The formation energy and minimum optical phonon frequency shown here were calculated for 8 crystals that contain cobalt with UPET at the PET-OMat-S level.

```json
[
  {"crystal": "Co7PdSi4 (Pmm2)", "formation energy (eV/atom)": -0.37, "min. optical phonon at Γ (cm⁻¹)": -122.81},
  {"crystal": "Ti5Co11 (P4mm)", "formation energy (eV/atom)": -0.23, "min. optical phonon at Γ (cm⁻¹)": 77.53},
  {"crystal": "Al6CoCu (P-6m2)", "formation energy (eV/atom)": -0.17, "min. optical phonon at Γ (cm⁻¹)": -92.24},
  {"crystal": "Fe3Co3Pt2 (P-4m2)", "formation energy (eV/atom)": -0.10, "min. optical phonon at Γ (cm⁻¹)": 89.19},
  {"crystal": "Mn2CoNi (P4/mmm)", "formation energy (eV/atom)": -0.07, "min. optical phonon at Γ (cm⁻¹)": 183.13},
  {"crystal": "InFe2Co4Ge (P4/nmm)", "formation energy (eV/atom)": -0.06, "min. optical phonon at Γ (cm⁻¹)": 84.66},
  {"crystal": "FeCo2Ni (Pmm2)", "formation energy (eV/atom)": -0.01, "min. optical phonon at Γ (cm⁻¹)": 132.48},
  {"crystal": "Fe3CoNiPd (Amm2)", "formation energy (eV/atom)": 0.00, "min. optical phonon at Γ (cm⁻¹)": 154.48}
]
```

Fe3CoNiPd and Co7PdSi4 mark the two ends of the range in formation energy, with 0.00 eV/atom and -0.37 eV/atom. Most crystals with a higher formation energy also have a higher minimum optical phonon frequency, with some exceptions.

Compare FeCo2Ni and Mn2CoNi. With -0.01 eV/atom, the formation energy of FeCo2Ni is higher than the -0.07 eV/atom of Mn2CoNi, yet its minimum optical phonon frequency, 132.48 cm⁻¹, is lower than 183.13 cm⁻¹. The 4 crystals that contain iron have a mean formation energy of -0.04 eV/atom, the others one of -0.21 eV/atom.

Any negative value among the phonon frequencies marks an imaginary mode, which indicates that the structure is not stable in this arrangement.